Consider the following 8 crystals that contain titanium. Their Fermi velocity and density of states near the Fermi level were calculated using FLEUR at the PW91 level, and the results are given in the table. It should be borne in mind that the atomic positions and cell shapes come from a prior relaxation with LDA. The mean atomic mass listed here is fixed by the formula and is not part of the computed data.

| crystal | structure | mean Fermi velocity (×10⁵ m/s) | DOS within 0.2 eV of the Fermi level (states/eV per atom) | mean atomic mass (u) |
|---|---|---|---|---|
| TiTaWMo | Cmm2 | 4.10 | 1.02 | 127.2 |
| ZrTiGe2 | Amm2 | 3.60 | 0.41 | 71.1 |
| Ti2Ag | I4/mmm | 3.31 | 0.73 | 67.9 |
| TiGe | P6_3/mmc | 3.20 | 0.26 | 60.2 |
| TiMoCN | P4/mmm | 6.24 | 0.50 | 42.5 |
| TiS | NiAs type | 2.80 | 0.57 | 40.0 |
| TiCrCN | P4/mmm | 3.40 | 0.59 | 31.5 |
| TiVCN | P4/mmm | 4.98 | 0.52 | 31.2 |

At one end of the range of densities of states near the Fermi level stands TiTaWMo, with 1.02 states/eV per atom. At the other end is TiGe, with 0.26 states/eV per atom. Knowing the mean atomic mass of a crystal in this table tells us little about its density of states near the Fermi level.